The mean nearest-neighbour distance and in-plane Young's modulus shown here for 14 single layers are calculated values. The chgnet package was used, with CHGNet 0.3.0 as the method.

```
crystal,mean nearest-neighbour distance (Å),in-plane Young's modulus (N/m)
TiO2,1.98,95.02
MoS2,2.42,75.50
TiS2,2.43,55.83
MoTeS,2.53,44.31
GaTlSeS,2.58,31.60
CrCl3,2.36,29.03
KF,2.66,24.91
HfSeS,2.59,24.10
CsF,2.95,22.57
RbF,2.81,21.51
GaAuTeSe,2.52,18.13
PbS,2.88,17.07
TiSe2,2.57,15.37
Bi2Se3,2.92,2.22
```

In-plane Young's modulus and mean nearest-neighbour distance tend to run in opposite directions: where the in-plane Young's modulus is higher, the mean nearest-neighbour distance is mostly smaller. KF and GaAuTeSe go against this. Although the in-plane Young's modulus of KF (24.91 N/m) is higher than that of GaAuTeSe (18.13 N/m), a larger mean nearest-neighbour distance is obtained for KF: 2.66 Å against 2.52 Å.